**Crystals of three elements, with calculated effective hole mass and band gap**

The effective hole mass and band gap listed here for 11 crystals of three elements are calculated values. We obtained them with r2SCAN+rVV10 in VASP. The crystal structures were relaxed beforehand with a different method, PBE. Unlike the other columns, the mean atomic mass does not come from the calculations but from the formula of each crystal.

| crystal | structure | mean atomic mass (u) | hole mass (mₑ) | band gap (eV) |
|---|---|---|---|---|
| ZnPbS2 | R-3m | 84 | 0.33 | 0.438 |
| In6AsP5 | P3m1 | 77 | 0.16 | 0.587 |
| B2PN | P3m1 | 17 | 0.31 | 0.591 |
| YIn4N5 | I4/m | 62 | 0.58 | 0.749 |
| AlGa4As5 | R3m | 68 | 0.11 | 0.792 |
| ScInSe3 | Cm | 79 | 0.47 | 0.912 |
| Zr3Ti2O10 | I4/mmm | 35 | 0.65 | 1.729 |
| SiSn3S8 | C2 | 53 | 1.06 | 1.975 |
| ScTaO4 | P2_1/c | 48 | 1.41 | 4.144 |
| YAlO3 | C2/m | 33 | 2.47 | 4.563 |
| SiGeO4 | P6_3 | 27 | 2.16 | 4.632 |

As a rule, the effective hole mass is larger where the band gap is larger. This is a tendency, not a strict law. Compare AlGa4As5 with ZnPbS2. Although AlGa4As5 has the larger band gap (0.792 eV, against 0.438 eV), its effective hole mass of 0.11 mₑ is smaller than the 0.33 mₑ of ZnPbS2.